## Crystals that contain silver: mean nearest-neighbour distance and elastic constant C12

These are my PET-MAD-S 1.6 results from UPET 0.3.1 for 7 crystals that contain silver, listing the mean nearest-neighbour distance and elastic constant C12 of each.

| crystal | mean nearest-neighbour distance (Å) | C12 (GPa) |
|---|---|---|
| K2AgI3 (P-3m1) | 3.311 | 17 |
| KAgBr2 (P-3m1) | 3.013 | 20 |
| NaAgAs (P6_3/mmc) | 2.803 | 39 |
| KAgF2 (P-3m1) | 2.546 | 42 |
| TiAg4S4 (I-42m) | 2.418 | 44 |
| LuAgSeS (I4_1md) | 2.712 | 47 |
| ZnAg (CsCl type) | 2.724 | 88 |

The mean nearest-neighbour distance ranges from 2.418 Å for TiAg4S4 up to 3.311 Å for K2AgI3. Crystals with a larger mean nearest-neighbour distance mostly have a lower elastic constant C12, though not in every case. It doesn't hold for every pair. For ZnAg I get a mean nearest-neighbour distance of 2.724 Å and an elastic constant C12 of 88 GPa, for KAgF2 a mean nearest-neighbour distance of 2.546 Å and an elastic constant C12 of 42 GPa, so ZnAg has the larger mean nearest-neighbour distance but its elastic constant C12 is higher. The mean nearest-neighbour distance of LuAgSeS (2.712 Å) is very close to that of ZnAg (2.724 Å). Their elastic constant C12 is not: I get 47 GPa and 88 GPa.